# Calculated values of electron affinity, ionisation energy and band gap for films with (010) faces

For 11 films with (010) faces, the electron affinity, ionisation energy and band gap were calculated with revPBE, using GPAW 26.7.0. The results are collected in the following table. The atomic positions and cells had been relaxed with PBEsol before the present calculations were made.

| crystal | crystal structure | film | electron affinity (eV) | ionisation energy (eV) | band gap (eV) |
|---|---|---|---|---|---|
| Sc2GaN3(010) | Immm | 8.9 Å | 2.98 | 3.911 | 0.931 |
| ZrHfO4(010) | Pmmn | 5.4 Å | 1.95 | 4.469 | 2.519 |
| Ga5As3P2(010) | Cm | 7.9 Å | 3.81 | 4.960 | 1.152 |
| Al3SbAsP(010) | Cm | 8.2 Å | 4.02 | 5.106 | 1.088 |
| Na2CuF4(010) | P2_1/c | 13.8 Å | 3.97 | 5.109 | 1.137 |
| Ga2InP3(010) | Imm2 | 17.7 Å | 4.28 | 5.215 | 0.939 |
| Al3As2P(010) | Cc | 6.0 Å | 5.03 | 5.272 | 0.240 |
| Al3Ga2AsP4(010) | Cm | 5.8 Å | 4.92 | 5.349 | 0.428 |
| AlGa3As2P2(010) | Cm | 3.9 Å | 3.58 | 5.421 | 1.841 |
| Li2AgCl3(010) | Immm | 7.9 Å | 2.44 | 5.590 | 3.153 |
| Si2GeN4(010) | P2_1/m | 4.4 Å | 5.02 | 5.781 | 0.759 |

The largest electron affinity in the table was that of Al3As2P(010), 5.03 eV, and the smallest was that of ZrHfO4(010), 1.95 eV. Crystals with a larger electron affinity tended to have a smaller band gap. One exception was Na2CuF4(010): its electron affinity was larger than that of Sc2GaN3(010) (3.97 eV against 2.98 eV), yet its band gap, 1.137 eV, was larger than the 0.931 eV of Sc2GaN3(010). The 6 crystals that contain phosphorus had a mean electron affinity of 4.27 eV, the others one of 3.27 eV.